Crystals of three elements: calculated minimum direct gaps

Calculations with Quantum ESPRESSO at the PBEsol level yielded the minimum direct gaps reported below for 11 crystals of three elements. The column of mean atomic masses is derived from the formulas and is not a result of the calculations.

```
crystal   structure  mean atomic mass (u)  minimum direct gap (eV)
MgSb2O6    P4_2/mnm                    40                     1.19
Al3In2N5       R-3m                    38                     1.91
Ga4GeO8        C2/m                    37                     2.30
Al5InN6          Cm                    28                     2.59
Li4AgF5        C2/m                    23                     2.79
La2Ti2O7      Fd-3m                    44                     2.90
YAl3N4        P-43m                    28                     3.14
MgGa2O4      spinel                    33                     3.30
ZrTiO4       I4_1/a                    34                     3.32
Ca3WO6          R-3                    40                     3.40
Rb2ICl       P4/mmm                    83                     3.52
```

Among the crystals in the table, Rb2ICl has the largest minimum direct gap (3.52 eV), whereas MgSb2O6 has the smallest (1.19 eV). In this set of crystals, knowing the minimum direct gap gives little indication of the mean atomic mass.